The table lists elastic constant C33, Poisson's ratio and volume per atom for 9 crystals that contain iron. All values were calculated with PET-OMat-S in UPET 0.3.1.

```
crystal              C33 (GPa)  Poisson's ratio  volume per atom (Å³)
In3Fe (P4_2/mnm)         99.41            0.278                  21.2
FeBC (P6_3mc)           199.03            0.203                   7.8
MnFe2Ni8Pd (P4mm)       211.76            0.242                  11.5
TaVFe2 (P4/mmm)         306.87            0.342                  12.9
MnFeTe2 (P-3m1)          95.87            0.201                  19.4
MnFe6Ge (P4/mmm)        195.63            0.322                  11.5
MnFe2Pt (P-6m2)         482.96            0.382                  12.7
MnFe2PdPt2 (P4/mmm)     236.78            0.312                  14.3
Ga2FeSe4 (I-42m)         51.99            0.265                  24.9
```

MnFe2Pt has the highest elastic constant C33 in the table, 482.96 GPa. The lowest elastic constant C33 belongs to Ga2FeSe4, with 51.99 GPa. Crystals with a higher Poisson's ratio mostly have a higher elastic constant C33 as well. In3Fe does not follow this. Its Poisson's ratio is higher than that of FeBC, 0.278 against 0.203. Yet its elastic constant C33 is lower: 99.41 GPa against 199.03 GPa.